### Calculated density of states near the Fermi level and surface energy of films that contain carbon

The table lists the density of states near the Fermi level and surface energy of 8 films that contain carbon, which we calculate with r2SCAN in GPAW.

| crystal | crystal structure | film | DOS within 0.2 eV of the Fermi level (states/eV per atom) | surface energy (J/m²) |
|---|---|---|---|---|
| Ta2C(11-20) | CdI2 type | 4.6 Å | 0.7 | 3.597 |
| ZrVC2(11-20) | R-3m | 4.7 Å | 0.5 | 3.097 |
| TiTaC2(110) | P4/mmm | 8.8 Å | 0.2 | 1.653 |
| GeC(001) | rock salt | 19.5 Å | 0.4 | 0.802 |
| HfTaNbC3(010) | Imm2 | 6.7 Å | 0.3 | 1.644 |
| Zr2CS(11-20) | P6_3/mmc | 8.5 Å | 0.5 | 2.345 |
| HfTa2C3(001) | I4/mmm | 20.2 Å | 0.3 | 1.743 |
| Nb2C(11-20) | CdI2 type | 7.8 Å | 0.6 | 3.131 |

Ta2C(11-20) has the highest density of states near the Fermi level in the table, 0.7 states/eV per atom, and TiTaC2(110) has the lowest density of states near the Fermi level, 0.2 states/eV per atom. We see density of states near the Fermi level and surface energy move together in most rows: a crystal with a higher density of states near the Fermi level usually has a higher surface energy. GeC(001) and TiTaC2(110) go against this tendency. The density of states near the Fermi level of GeC(001) is higher (0.4 states/eV per atom against 0.2 states/eV per atom), yet its surface energy is lower (0.802 J/m² against 1.653 J/m²).